Set: 8 crystals of space group P-3m1. Quantities: minimum optical phonon frequency, elastic constant C13 and elastic constant C44. Source: SevenNet-l3i5+D3(BJ) calculations in SevenNet.

| crystal | min. optical phonon at Γ (cm⁻¹) | C13 (GPa) | C44 (GPa) |
|---|---|---|---|
| LaScF6 | −136.4 | 23.3 | 21 |
| YScF6 | 51.8 | 25.7 | 29 |
| Na3LiS4 | 57.4 | 15.0 | 11 |
| AlGaCu2O4 | 58.0 | 109.9 | 30 |
| CeCuSnH | 78.6 | 70.4 | 45 |
| AlGa2InO6 | 95.0 | 120.9 | 96 |
| ScAl2InO6 | 110.0 | 134.9 | 122 |
| ScAl2GaO6 | 113.2 | 130.7 | 122 |

Top of the range in minimum optical phonon frequency: ScAl2GaO6, 113.2 cm⁻¹. Bottom: LaScF6, −136.4 cm⁻¹. In most cases, where the elastic constant C44 is higher, the minimum optical phonon frequency is higher.

LaScF6 goes against this. Its elastic constant C44 is higher than that of Na3LiS4 (21 GPa against 11 GPa). Yet its minimum optical phonon frequency is lower (−136.4 cm⁻¹ against 57.4 cm⁻¹). Group 1: the 4 crystals that contain oxygen, mean minimum optical phonon frequency 94.0 cm⁻¹. Group 2: all others, mean minimum optical phonon frequency 12.8 cm⁻¹. In this table, imaginary frequencies are written as negative numbers. A structure with an imaginary frequency is not stable in this form.